For 12 crystals of space group P3m1, the density, transverse speed of sound, elastic constant C12 and maximum zone-centre phonon frequency without LO shift were calculated in UPET 0.3.1 at the PET-OMat-S level and are listed in the table.

```
crystal,density (g/cm³),transverse speed of sound (km/s),C12 (GPa),"max. phonon at Γ, no LO shift (cm⁻¹)"
Hg3Te2S,7.33,1.3,26,220.8
MgCd5Se4S2,4.75,1.8,39,288.6
Zn6Se5S,4.92,2.4,41,302.4
Al3BiSbP,4.40,2.5,33,400.6
GaIn5P6,4.50,2.7,42,341.2
Al3CuPt,7.16,3.0,85,352.7
ZrAl2W3C2,10.48,3.0,102,632.0
Co2RhRu,10.61,3.3,145,272.4
Si5Ge7,4.03,3.6,36,464.3
Ti2MoCN2,6.44,4.5,160,644.3
CrMoCN,7.70,5.0,133,631.7
Ti2Si3C5,3.44,5.1,97,819.7
```

There is a general tendency for the elastic constant C12 to be higher in crystals where the transverse speed of sound is higher. Si5Ge7 and GaIn5P6 break the pattern. Si5Ge7 has the higher transverse speed of sound, 3.6 km/s to 2.7 km/s, but its elastic constant C12 is lower, 36 GPa to 42 GPa.

Ti2MoCN2 has the highest elastic constant C12, at 160 GPa. Hg3Te2S has the lowest, at 26 GPa. The 4 crystals that contain carbon have a mean elastic constant C12 of 123 GPa, the others one of 56 GPa.